## Calculated formation energy and estimated Vickers hardness of crystals that contain indium

The data cover 6 crystals that contain indium. Their formation energy and estimated Vickers hardness were computed in SevenNet at the SevenNet-0+D3(BJ) level.

<table>
<tr><th>crystal</th><th>structure</th><th>formation energy (eV/atom)</th><th>estimated Vickers hardness (GPa)</th></tr>
<tr><td>Al2Ga3InN6</td><td>P31m</td><td>-0.8242</td><td>13.6</td></tr>
<tr><td>AlIn2PN2</td><td>Cm</td><td>-0.2259</td><td>4.3</td></tr>
<tr><td>In3As2P</td><td>I-4m2</td><td>-0.1672</td><td>3.3</td></tr>
<tr><td>In5As4P</td><td>R3m</td><td>-0.1655</td><td>3.1</td></tr>
<tr><td>Ga2In3Sb5</td><td>C2</td><td>-0.0521</td><td>1.8</td></tr>
<tr><td>AlIn6Sb7</td><td>R3</td><td>-0.0425</td><td>1.7</td></tr>
</table>

- Among these crystals, the estimated Vickers hardness is highest for Al2Ga3InN6 (13.6 GPa). It is lowest for AlIn6Sb7 (1.7 GPa).
- Without exception, the sequence by estimated Vickers hardness inverts the sequence by formation energy.
- A mean estimated Vickers hardness of 6.5 GPa holds for the 3 crystals that contain aluminium. The remaining crystals give a mean of 2.7 GPa.